## Formation energies of crystals that contain fluorine from calculation

For this numerical experiment the formation energies of 7 crystals that contain fluorine were calculated with RPA@r2SCAN, using VASP 6.6.1, and the results are collected in the following table. Before these calculations, the crystal structures had been relaxed with HSE06. The mean atomic mass in the table is not a result of the calculations but follows directly from the chemical formula.

| crystal | formation energy (eV/atom) | mean atomic mass (u) |
|---|---|---|
| RbCdF3 (cubic perovskite) | −2.6311 | 51 |
| InSbF6 (R-3) | −2.2901 | 44 |
| NaCdF3 (cubic perovskite) | −2.3855 | 38 |
| InAsF6 (R-3) | −2.2327 | 38 |
| InPF6 (R-3) | −2.5205 | 32 |
| Ca4H7F (P-43m) | −1.0631 | 16 |
| Li4NF (R-3m) | −1.2453 | 10 |

As a rule, though not without exceptions, the crystals with a higher formation energy are those with a lower mean atomic mass. An exception to the trend appears when InSbF6 is compared with InPF6. The formation energy of InSbF6, −2.2901 eV/atom, is higher than that of InPF6, −2.5205 eV/atom, and still its mean atomic mass is higher, 44 u against 32 u.